# Mean nearest-neighbour distance and bulk modulus, computed for crystals that contain magnesium

This table covers 10 crystals that contain magnesium. Their mean nearest-neighbour distance and bulk modulus were calculated with MACE-MPA-0 using MACE.

| crystal | mean nearest-neighbour distance (Å) | bulk modulus (GPa) |
|---|---|---|
| MgZnSi2O6 (C2/c) | 1.7131 | 93 |
| YMg2PO6 (Cc) | 1.8262 | 104 |
| Mg3SiGe2P3N3 (P31m) | 1.9838 | 101 |
| MgZn2CdO4 (I4/mmm) | 2.1540 | 150 |
| Mg2SiSnP4 (I-4) | 2.3698 | 77 |
| MgCu2Si (P6_3/mmc) | 2.4116 | 91 |
| Mg2ZnCu3 (R-3m) | 2.6491 | 81 |
| Mg4Se3S (Pm-3m) | 2.7182 | 63 |
| MgZnHg2Te4 (Pmm2) | 2.7995 | 36 |
| Lu2MgAl (Heusler) | 3.1288 | 57 |

The mean nearest-neighbour distance and the bulk modulus mostly move in opposite directions in this table. Against the trend, MgZn2CdO4 combines a larger mean nearest-neighbour distance than MgZnSi2O6 (2.1540 Å versus 1.7131 Å) with a higher bulk modulus (150 GPa versus 93 GPa). MgZn2CdO4 shows the highest bulk modulus in the table (150 GPa), while MgZnHg2Te4 shows the lowest (36 GPa). Not all of these crystals need exist outside of calculations, since calculations of this kind do not show whether they can be made.